Each row is one of 8 point defects in crystals that contain tin, and the columns give the maximum gap near the Fermi level, defect formation energy and maximum shift of a host atom. The numbers are calculated, using PBE+D3(BJ) as implemented in GPAW 26.7.0.

<table>
<tr><th>crystal</th><th>crystal structure</th><th>defect</th><th>max. gap near the Fermi level (eV)</th><th>defect formation energy (eV)</th><th>max. shift of a host atom (Å)</th></tr>
<tr><td>Sn4Se7S</td><td>Pm</td><td>S-on-Se antisite (site 2 of 7), cell of 24 atoms</td><td>0.53</td><td>-0.25</td><td>0.0</td></tr>
<tr><td>Sn2Se3S</td><td>C2/m</td><td>S-on-Se antisite (site 2 of 3), cell of 24 atoms</td><td>0.58</td><td>-0.23</td><td>0.0</td></tr>
<tr><td>Sn2SeS3</td><td>P3m1</td><td>Se-on-Sn antisite (next to 3 S and 3 Se), −1% biaxial strain in the (0001) plane, cell of 24 atoms</td><td>0.89</td><td>1.73</td><td>0.0</td></tr>
<tr><td>Sn3SeS5</td><td>P3m1</td><td>Se-on-S antisite (site 5 of 5), cell of 36 atoms</td><td>0.82</td><td>0.31</td><td>0.0</td></tr>
<tr><td>ZrHfSn2S8</td><td>P3m1</td><td>H interstitial, cell of 37 atoms</td><td>0.70</td><td>0.60</td><td>0.2</td></tr>
<tr><td>SnSeS</td><td>P3m1</td><td>O interstitial, cell of 25 atoms</td><td>0.40</td><td>-0.65</td><td>0.6</td></tr>
<tr><td>HfTiSn2S8</td><td>P3m1</td><td>S vacancy (site 2 of 8), cell of 35 atoms</td><td>0.40</td><td>1.79</td><td>0.7</td></tr>
<tr><td>TiSnS4</td><td>P-3m1</td><td>Sn vacancy, cell of 23 atoms</td><td>0.34</td><td>3.51</td><td>1.7</td></tr>
</table>

The maximum gap near the Fermi level is largest for the Se-on-Sn antisite in Sn2SeS3 (0.89 eV) and smallest for the Sn vacancy in TiSnS4 (0.34 eV). Roughly speaking, the crystals with the larger maximum shift of a host atom are the ones with the smaller maximum gap near the Fermi level, though there are exceptions. Not every pair fits. For the H interstitial in ZrHfSn2S8 the maximum shift of a host atom is 0.2 Å and for the S-on-Se antisite in Sn4Se7S it is 0.0 Å, so the H interstitial in ZrHfSn2S8 is ahead there. Its maximum gap near the Fermi level, however, is larger: 0.70 eV for the H interstitial in ZrHfSn2S8, 0.53 eV for the S-on-Se antisite in Sn4Se7S.